UPET 0.3.1 was used to calculate distance to the site's neighbours and change in volume per atom at the PET-OMAD-S level for 15 point defects in crystals that contain silicon, and the table reports the values obtained.

| crystal | crystal structure | defect | mean distance to neighbours (Å) | change in volume (%) |
|---|---|---|---|---|
| SiGe3O8 | P2/m | 16.7% Al | 1.89 | -0.154 |
| MoSi7C8 | R3m | 3.12% N | 1.92 | -0.327 |
| MoSiC2 | P3m1 | Ga-doped, cell of 48 atoms | 2.01 | 0.869 |
| Si3Ge5 | Cm | B-doped, cell of 32 atoms | 2.12 | -2.807 |
| Si7GeSn2 | Cm | 3.57% B | 2.16 | -2.272 |
| SiGe3 | P2/m | P-doped, cell of 32 atoms | 2.38 | -0.512 |
| Si | diamond | 3.12% Al | 2.42 | 0.962 |
| Si7Ge3 | R3m | Al-doped, cell of 30 atoms | 2.44 | 0.999 |
| Si3Sn2 | R3m | 16.7% P | 2.53 | 0.010 |
| Co3IrSi4 | R3 | Au-doped, cell of 32 atoms | 2.63 | 1.087 |
| ZrTi3Si4 | Pm | 3.12% Al | 2.64 | 0.402 |
| RuSi | P2_13 | As-doped, cell of 32 atoms | 2.74 | 0.924 |
| WMoSi4 | P2_1/m | 12.5% Bi | 2.79 | 8.793 |
| Pt2SiGe | Pmc2_1 | 12.5% Sb, +1% biaxial strain in the (001) plane | 2.80 | 1.885 |
| Ti3TaSi4 | Pmmm | Zr-doped, cell of 32 atoms | 2.83 | 1.362 |

The largest distance to the site's neighbours in the table belongs to Zr-doped Ti3TaSi4 (2.83 Å), the smallest to SiGe3O8 with 16.7% Al (1.89 Å). In general, where the change in volume per atom is larger, the distance to the site's neighbours is larger too. The tendency does not hold for SiGe3O8 with 16.7% Al compared with B-doped Si3Ge5. Although the change in volume per atom of SiGe3O8 with 16.7% Al is larger (-0.154 % against -2.807 %), its distance to the site's neighbours, 1.89 Å, is smaller than the 2.12 Å of B-doped Si3Ge5.